Crystals of space group R-3 that contain oxygen: band gap and maximum atomic spin moment

I calculated the band gap and maximum atomic spin moment for 8 crystals of space group R-3 that contain oxygen with r2SCAN+rVV10, using VASP, and put the results in the table below. For the geometries, I used structures that had already been relaxed with PBE, a different method. Mean atomic mass is just worked out from the formula, so it isn't a computed result like the other columns.

| crystal | mean atomic mass (u) | band gap (eV) | max. spin moment of an atom (μB) |
|---|---|---|---|
| HfMnO3 | 56.3 | 3.296 | 4.53 |
| MnSnO3 | 44.3 | 0.726 | 4.53 |
| ZrMnO3 | 38.8 | 2.957 | 4.52 |
| MnGeO3 | 35.1 | 1.742 | 4.51 |
| TiMnO3 | 30.2 | 1.850 | 4.43 |
| BaCo2As2O8 | 41.0 | 1.137 | 2.68 |
| MgFeO3 | 25.6 | 0.000 | 1.76 |
| MgRuO3 | 34.7 | 0.000 | 1.55 |

Crystals with a larger maximum atomic spin moment mostly have a higher mean atomic mass as well, though not in every case. A case that breaks the pattern is MnGeO3. Its maximum atomic spin moment is larger than that of BaCo2As2O8 (4.51 μB vs. 2.68 μB), and still its mean atomic mass is lower, 35.1 u against 41.0 u for BaCo2As2O8.